### Point defects in crystals that contain zinc: distance to the site's neighbours and change in volume per atom

For 7 point defects in crystals that contain zinc I computed the distance to the site's neighbours and change in volume per atom using PBEsol as implemented in VASP 6.6.1. The values are collected below.

| crystal | crystal structure | defect | mean distance to neighbours (Å) | change in volume (%) |
|---|---|---|---|---|
| HgZnTe2 | P6_3mc | 25% P | 2.43 | −10.04 |
| MgZnCdO3 | P3m1 | 25% Cu | 1.98 | −0.47 |
| Zn3HgTe2S2 | P3m1 | Sb-doped, cell of 48 atoms | 2.57 | −0.34 |
| ZnSiAs2 | I-42d | 25% Ga | 2.43 | 0.95 |
| MgZnTe2 | P3m1 | 11.1% In, −0.8% biaxial strain in the (0001) plane | 2.90 | 0.98 |
| ZnCd2SeS2 | Imm2 | Br-doped, cell of 30 atoms | 2.78 | 2.20 |
| Zn4SeS3 | Pm | 25% In | 2.63 | 9.82 |

Of all entries, MgZnTe2 with 11.1% In comes out with the largest distance to the site's neighbours (2.90 Å), while MgZnCdO3 with 25% Cu has the smallest (1.98 Å). On the whole, the distance to the site's neighbours is larger where the change in volume per atom is larger. Zn4SeS3 with 25% In does not fit this: its change in volume per atom is larger than that of MgZnTe2 with 11.1% In (9.82 % against 0.98 %), yet its distance to the site's neighbours is smaller (2.63 Å against 2.90 Å).